The 8 point defects in crystals that contain zinc considered here were each calculated with PBEsol, using Quantum ESPRESSO 7.5, and their gap between filled and empty levels and defect formation energy are collected in the table.

| crystal | crystal structure | defect | gap between filled and empty levels (eV) | defect formation energy (eV) |
|---|---|---|---|---|
| MgZn3O4 | I-42m | Zn vacancy (site 2 of 2), cell of 31 atoms | 0.000 | 5.682 |
| SrZn2P2 | P-3m1 | Sr vacancy, cell of 29 atoms | 0.000 | 4.403 |
| Zn2TeSe | R3m | Te-on-Se antisite, cell of 28 atoms | 0.664 | 0.469 |
| ZnAl2O4 | spinel | O interstitial, cell of 29 atoms | 3.188 | 2.850 |
| ZnSiAs2 | I2_12_12_1 | Zn-on-Si antisite, −1% biaxial strain in the (100) plane, cell of 32 atoms | 0.000 | 0.998 |
| Zn3BeO4 | I-42m | O vacancy, cell of 31 atoms | 1.653 | 3.935 |
| MgZn2BeS4 | R3m | S vacancy (next to 3 Be and 1 Mg), cell of 31 atoms | 0.889 | 4.625 |
| Zn2SeS | R3m | Zn vacancy (next to 3 S and 1 Se), cell of 27 atoms | 0.000 | 3.602 |

For the crystals listed, gap between filled and empty levels and defect formation energy appear to be unrelated, at least in any clear way. The 3 crystals that contain oxygen have a mean gap between filled and empty levels of 1.614 eV, compared with 0.311 eV for the remaining ones. All defects are taken as neutral. Their energies are given for atoms exchanged with the pure elements.